This table lists the distance to the site's neighbours and change in volume per atom of 8 point defects in crystals that contain strontium. We calculate all values with PET-OMat-S in UPET.

```
crystal     crystal structure                      defect  mean distance to neighbours (Å)  change in volume (%)
SrTiO3       cubic perovskite                      25% Gd                            2.180                  9.90
Ba2SrTi3O9               P4mm                    5.56% Cl                            2.411                  3.61
SrPd2As2               P4/mmm                    12.5% In                            2.762                  3.37
Sr3AlO4F               I4/mcm   K-doped, cell of 36 atoms                            2.986                  1.28
Sr2NiMoO6                I4/m                     8.33% N                            1.890                  0.14
SrAgBiSe3              P2_1/m  Sn-doped, cell of 24 atoms                            2.994                 −0.09
SrPt2             cubic Laves  Ta-doped, cell of 24 atoms                            3.275                 −1.17
SrCaSn                   Pnma                     12.5% Y                            3.708                 −1.97
```

At 3.708 Å, the distance to the site's neighbours of SrCaSn with 12.5% Y is the largest in the table. Sr2NiMoO6 with 8.33% N sits at the other end with 1.890 Å. As a rule, though not without exceptions, the change in volume per atom is smaller where the distance to the site's neighbours is larger.

Ba2SrTi3O9 with 5.56% Cl breaks the pattern relative to Sr2NiMoO6 with 8.33% N. Its distance to the site's neighbours is larger (2.411 Å against 1.890 Å), while its change in volume per atom is larger (3.61 % against 0.14 %). For the 4 crystals that contain oxygen, the distance to the site's neighbours averages 2.367 Å, compared with 3.185 Å for the rest.